Calculations with r2SCAN in VASP gave the elastic constant C44 and Debye temperature shown here. The set covers 8 crystals that contain nickel.

\begin{tabular}{lrrr}
\hline
crystal & structure & C44 (GPa) & elastic Debye temperature (K) \\
\hline
CoNi & P4/mmm & 145.82 & 479.5 \\
Al3Ni4Sn & Im-3m & 111.90 & 452.1 \\
TiAlNi2 & Heusler & 104.87 & 488.2 \\
Ba2NiWO6 & Fm-3m & 92.38 & 425.9 \\
ScNiBi & half-Heusler & 57.30 & 322.1 \\
LuNiBi & half-Heusler & 52.63 & 269.6 \\
ScNi & CsCl type & 50.29 & 396.7 \\
GdNiBi & half-Heusler & 41.40 & 259.6 \\
\hline
\end{tabular}

Of all entries, CoNi shows the highest elastic constant C44, 145.82 GPa. At the other end is GdNiBi, with 41.40 GPa. In most cases, where the Debye temperature is higher, the elastic constant C44 is higher. Not all pairs follow the trend. TiAlNi2 has a higher Debye temperature than CoNi (488.2 K vs. 479.5 K). Its elastic constant C44 is lower, though: 104.87 GPa vs. 145.82 GPa.